In the following table, 13 crystals that contain strontium are compared by their formation energy and band gap on the k-point mesh. These values come from calculations with PBE+U in VASP. Gaps under 0.1 eV are given as zero.

```
crystal	formation energy (eV/atom)	gap on the k-point mesh (eV)
Sr2VCu2O5 (Immm)	-2.027	0.00
SrTmMnO4 (Pbcn)	-2.982	0.28
Sr2VInO5 (Ima2)	-2.631	0.79
BaSr2Co2O6 (I4/mmm)	-2.302	0.95
Sr3V2O7 (I4/mmm)	-2.978	1.06
SrVGeO4 (Pnma)	-2.564	1.17
BaSrCo4O8 (Imm2)	-1.862	1.26
Ba2SrV6O15 (C2)	-2.754	1.33
SrV3NiO8 (R-3m)	-2.411	1.41
SrVFeO4 (Cm)	-2.381	1.63
SrEuSiS4 (P2_1/m)	-1.851	2.01
NaSrNiF6 (P-31c)	-2.970	2.56
SrNi2Ge2O7 (Cmcm)	-2.039	2.64
```

Comparing the band gap on the k-point mesh with the formation energy does not show a clear pattern in this table. Of the crystals in the table, SrEuSiS4 has the highest formation energy, at −1.851 eV/atom, and SrTmMnO4 has the lowest formation energy, at −2.982 eV/atom.